Using VASP 6.6.1 at the PBE+D3(BJ) level, the formation energy, volume per atom and minimum direct gap were worked out for 9 crystals that contain chlorine, as the table shows. Whether every one of these crystals could be made was not something the calculations could answer. Some were known only on paper.

```
crystal    structure  formation energy (eV/atom)  volume per atom (Å³)  minimum direct gap (eV)
In4I3Cl         P3m1                      −0.614                36.850                      1.4
InTeCl        P6_3mc                      −0.582                30.544                      0.8
YCl3            C2/m                      −2.416                29.957                      4.6
SiPbCl6         P312                      −1.146                29.599                      3.6
HfSnCl8           P2                      −1.484                27.386                      2.4
CuCl        P4_2/ncm                      −0.386                21.015                      2.2
Bi2BrClO2     P2_1/m                      −1.353                19.825                      2.4
CdBiClO2      P2_1/m                      −1.272                19.107                      3.1
LiAlNCl          R3m                      −1.334                11.925                      4.4
```

The minimum direct gap and the formation energy tended to move in opposite directions in this table. The tendency did not hold for SiPbCl6 and HfSnCl8. Although SiPbCl6 had the larger minimum direct gap, 3.6 eV against 2.4 eV, its formation energy was higher (−1.146 eV/atom against −1.484 eV/atom). At one end of the range was YCl3, with a minimum direct gap of 4.6 eV. At the other was InTeCl, with 0.8 eV.